**Ionisation energy and minimum direct gap of films that contain silicon**

We look at the ionisation energy and minimum direct gap of 15 films that contain silicon. The numbers are calculated, not measured. The method is r2SCAN, and the program is the unnamed code.

| crystal | crystal structure | film | ionisation energy (eV) | minimum direct gap (eV) |
|---|---|---|---|---|
| SiO2(10-10) | P3_121 | 5.7 Å | 8.963 | 4.153 |
| K2SiF6(110) | Fm-3m | 8.6 Å | 8.742 | 7.857 |
| HfSiO4(010) | Cmmm | 13.0 Å | 7.489 | 2.170 |
| Si2N2O(110) | Cmc2_1 | 4.7 Å | 6.988 | 4.138 |
| MgSiO3(001) | C2/m | 5.6 Å | 6.661 | 3.601 |
| Si3N4(0001) | P6_3/m | 7.3 Å | 5.943 | 2.394 |
| CdSiN2(010) | Pna2_1 | 10.0 Å | 5.738 | 2.100 |
| Si3As3N(0001) | P6_3/m | 9.6 Å | 5.443 | 1.546 |
| Sr2HfSiO6(110) | Fm-3m | 8.2 Å | 5.325 | 1.624 |
| Si3Sn(11-20) | R3m | 8.1 Å, H-capped | 4.801 | 1.373 |
| Si2GeC(11-20) | P3m1 | 3.5 Å | 4.727 | 0.279 |
| Si2Ge3Sn(11-20) | P3m1 | 8.0 Å, H-capped | 4.667 | 1.415 |
| Si2GeSn(11-20) | R3m | 10.3 Å, H-capped | 4.627 | 1.278 |
| Si3Ge(100) | C2 | 13.5 Å, H-capped | 4.301 | 0.189 |
| Al4SiC2(11-20) | – | 7 Å, Si at the surface | 4.217 | 0.724 |

K2SiF6(110) has the largest minimum direct gap here, 7.857 eV. Si3Ge(100) has the smallest, 0.189 eV. Crystals with a larger minimum direct gap mostly have a higher ionisation energy as well. This is a tendency, not a strict rule. MgSiO3(001) and HfSiO4(010) do not fit the tendency. MgSiO3(001) has a larger minimum direct gap (3.601 eV, against 2.170 eV for HfSiO4(010)). Its ionisation energy is lower all the same (6.661 eV, against 7.489 eV). The mean minimum direct gap is 0.790 eV for the 4 crystals that contain germanium. It is 2.880 eV for the others.